Point defects in crystals that contain niobium, density of states near the Fermi level and distance to the site's neighbours

The table below lists 13 point defects in crystals that contain niobium with their density of states near the Fermi level and distance to the site's neighbours. All values were calculated with r2SCAN in the unnamed code.

```
crystal     crystal structure                             defect  DOS within 0.4 eV of the Fermi level (states/eV per atom)  mean distance to neighbours (Å)
Nb2AlMo2C3           P6_3/mmc                           16.7% Cd                                                      0.416                             3.04
Nb                        bcc                           6.25% Ba                                                      1.254                             2.98
Nb3Ir                   Pm-3n                           12.5% Pt                                                      0.733                             2.90
NbS2                        –  Cl-doped, sheet, cell of 36 atoms                                                      0.393                             2.75
NbAl2Ni                 I-4m2                             20% Ta                                                      0.765                             2.73
Nb5Si3               P6_3/mcm                              5% Hf                                                      0.683                             2.69
Hf3NbC4                  R-3m          S-doped, cell of 32 atoms                                                      0.207                             2.47
Zr2TaNb5N5               Pmm2         Sb-doped, cell of 26 atoms                                                      0.460                             2.47
Hf2TaNbC4                C2/m                            12.5% Y                                                      0.270                             2.39
NbN                   WC type                           5.56% Zn                                                      0.216                             2.31
Ba2Nb5O9               P4/mmm         Sb-doped, cell of 32 atoms                                                      0.206                             2.29
Ta2Nb3N5                P-6m2                              20% O                                                      0.264                             2.29
TaNb2N3                 P-6m2                             3.7% O                                                      0.062                             2.25
```

Crystals with a larger distance to the site's neighbours mostly have a higher density of states near the Fermi level as well. This does not hold for Nb2AlMo2C3 with 16.7% Cd and NbAl2Ni with 20% Ta. The distance to the site's neighbours of Nb2AlMo2C3 with 16.7% Cd is larger (3.04 Å against 2.73 Å), but its density of states near the Fermi level of 0.416 states/eV per atom is lower than the 0.765 states/eV per atom of NbAl2Ni with 20% Ta. The largest distance to the site's neighbours in the table belongs to Nb2AlMo2C3 with 16.7% Cd, with 3.04 Å, and the smallest to TaNb2N3 with 3.7% O, with 2.25 Å. If you take only the 4 crystals that contain nitrogen, the mean distance to the site's neighbours is 2.33 Å, compared with 2.69 Å for the rest.